This table collects the calculated density, formation energy and mean nearest-neighbour distance of 13 crystals of space group Fmmm. VASP serves for all calculations, which use PBE.

| crystal | density (g/cm³) | formation energy (eV/atom) | mean nearest-neighbour distance (Å) |
|---|---|---|---|
| NaAlAsI | 3.7 | -0.4980 | 2.7713 |
| Cs2Ni3Se4 | 4.9 | -0.6637 | 2.6346 |
| FeSb2 | 8.1 | 0.1785 | 2.8204 |
| CsAlTeSe | 4.3 | -0.9456 | 2.7720 |
| Sc2GaInN4 | 5.9 | -0.8112 | 2.2121 |
| W3Mo2Si10 | 8.3 | -0.4004 | 2.6072 |
| Nb2W3 | 14.6 | -0.0390 | 2.7574 |
| NbMo4 | 9.8 | -0.0485 | 2.7317 |
| Ti6TaNbSi8 | 5.4 | -0.4682 | 2.5999 |
| BaSbBr | 4.8 | -1.2499 | 3.1149 |
| Ta2VAl9 | 5.8 | -0.3066 | 2.6844 |
| TaMo4 | 11.6 | -0.0560 | 2.7309 |
| VMo4 | 9.4 | -0.0620 | 2.6718 |

The density and the formation energy follow a common trend: where the density is higher, the formation energy is usually higher too. The trend does not hold for TaMo4 and FeSb2. Although the density of TaMo4 is higher (11.6 g/cm³ against 8.1 g/cm³), its formation energy is lower (-0.0560 eV/atom against 0.1785 eV/atom). Another exception involves NaAlAsI and Sc2GaInN4. Here Sc2GaInN4 shows the higher density, 5.9 g/cm³ against 3.7 g/cm³, and nevertheless a lower formation energy, -0.8112 eV/atom against -0.4980 eV/atom for NaAlAsI. The series VMo4 9.4 g/cm³, NbMo4 9.8 g/cm³, TaMo4 11.6 g/cm³ differs in one element only, taken down a group, and shows a density that rises throughout. Of all entries, Nb2W3 shows the highest density, at 14.6 g/cm³, while NaAlAsI shows the lowest density, at 3.7 g/cm³.